Here are 9 crystals of two elements with their volume per atom and band gap. The values were calculated with revPBE, using VASP 6.6.1. Band gaps calculated with revPBE are usually smaller than measured ones.

| crystal | structure | volume per atom (Å³) | band gap (eV) |
|---|---|---|---|
| CdS | zinc blende | 26.9 | 1.1 |
| MoSi2 | P6_222 | 13.7 | 0.6 |
| SnSe | rock salt | 28.5 | 0.4 |
| PbO2 | fluorite | 13.5 | 0.0 |
| HgTe | I-4m2 | 29.6 | 0.0 |
| SnTe | CsCl type | 29.7 | 0.0 |
| AgRh | WC type | 16.1 | 0.0 |
| NiSi2 | fluorite | 13.7 | 0.0 |
| InSb | zinc blende | 37.5 | 0.0 |

The volume per atom is largest for InSb (37.5 Å³) and smallest for PbO2 (13.5 Å³). There is no clear pattern linking the volume per atom to the band gap in these data. A similar volume per atom does not guarantee a similar band gap. MoSi2 and PbO2 sit at 13.7 Å³ and 13.5 Å³, yet their band gap values are 0.6 eV and 0.0 eV.